Calculated formation energy, volume per atom and density of crystals of space group P3m1 that contain nitrogen

The table that follows gathers 14 crystals of space group P3m1 that contain nitrogen together with their formation energy, volume per atom and density. The values are not measured but calculated, with PET-OMAD-S as implemented in UPET. I have included the mean atomic mass for reference. It is taken from the formula, not computed.

| crystal | mean atomic mass (u) | formation energy (eV/atom) | volume per atom (Å³) | density (g/cm³) |
|---|---|---|---|---|
| In3SbPN | 85.2 | 0.140 | 24.416 | 5.795 |
| Al4In2Sb5N | 80.0 | 0.027 | 27.396 | 4.851 |
| Ga3InSb2N6 | 54.3 | 0.012 | 14.105 | 6.392 |
| Al6Sb4AsN | 61.5 | −0.081 | 24.609 | 4.149 |
| Ga2InSbN2 | 67.3 | −0.253 | 16.816 | 6.650 |
| GaBPN | 31.4 | −0.480 | 11.688 | 4.458 |
| WMo7N8 | 60.5 | −0.606 | 9.837 | 10.208 |
| ScBN2 | 20.9 | −0.840 | 9.964 | 3.490 |
| Y2AlGaN4 | 41.3 | −1.156 | 14.268 | 4.809 |
| Al7InN8 | 26.0 | −1.261 | 11.055 | 3.903 |
| Ti2VCN2 | 31.1 | −1.449 | 9.148 | 5.648 |
| Zr2HfCN2 | 66.8 | −1.681 | 11.957 | 9.281 |
| Y3Sc2AlN6 | 39.0 | −1.752 | 12.216 | 5.297 |
| Zr5HfCN5 | 59.7 | −1.828 | 11.867 | 8.357 |

Looking down the table, I see that the crystals with a higher mean atomic mass mostly show a larger volume per atom too. I note an exception in WMo7N8 and Y3Sc2AlN6. Although WMo7N8 has a higher mean atomic mass (60.5 u) than Y3Sc2AlN6 (39.0 u), its volume per atom of 9.837 Å³ is smaller than the 12.216 Å³ found for Y3Sc2AlN6.

A further exception concerns Zr2HfCN2 and Y2AlGaN4: Zr2HfCN2 has the higher mean atomic mass (66.8 u against 41.3 u), yet its volume per atom of 11.957 Å³ is smaller than the 14.268 Å³ of Y2AlGaN4. If I take only the 5 crystals that contain antimony, the mean volume per atom comes to 21.468 Å³. The remaining crystals give a mean of 11.333 Å³.